For a first look at crystals that contain gold, the table shows the formation energy, volume per atom and density of 17 of them, as calculated with HSE06 in the unnamed plane-wave code. The mean atomic mass in the table is not a result of the calculations. It follows directly from the chemical formula.

```
crystal,structure,mean atomic mass (u),formation energy (eV/atom),volume per atom (Å³),density (g/cm³)
AuGe4,Ccce,97.5,0.24,18.949,8.544
Au8Sn,I4/mmm,188.3,-0.01,18.131,17.243
Au5Sn,R32,183.9,-0.04,18.376,16.620
NiAuSn4,P4/mmm,121.8,-0.09,22.623,8.937
InAg2Au,P4/mmm,131.9,-0.13,18.545,11.809
In3Au2,P-3m1,147.7,-0.19,23.312,10.519
AgAuPdSn2,P3m1,129.7,-0.19,20.681,10.416
HfAu7Pt,Imm2,194.7,-0.21,17.597,18.374
NiAuSnSb,P3m1,124.0,-0.21,19.735,10.437
Al2AgAu,P-1,89.7,-0.23,17.007,8.758
CuAuPdSn2,P3m1,120.9,-0.26,18.945,10.594
TiAu3Pt5,Imm2,179.4,-0.37,15.806,18.842
AlAu,P2_1/m,112.0,-0.41,17.035,10.915
Al4AgAu2Pt,P2_1,100.6,-0.51,16.811,9.937
Al2AgAuS4,P3m1,60.9,-0.75,18.258,5.537
Al2AuPt,P2_1/c,111.5,-0.79,16.320,11.345
LuAuO2,P6_3/mmc,101.0,-2.30,15.790,10.620
```

As a general tendency, the volume per atom is larger where the formation energy is higher. Here is one case that does not fit: the formation energy is -0.01 eV/atom for Au8Sn and -0.21 eV/atom for NiAuSnSb, while the volume per atom is 18.131 Å³ for Au8Sn and 19.735 Å³ for NiAuSnSb, so Au8Sn has the smaller volume per atom of the two.

AuGe4 and In3Au2 are another exception: AuGe4 has the higher formation energy (0.24 eV/atom against -0.19 eV/atom), yet its volume per atom is smaller than that of In3Au2 (18.949 Å³ against 23.312 Å³). Averaged over the 4 crystals that contain platinum, the volume per atom is 16.634 Å³. Over all the others, it is 19.030 Å³.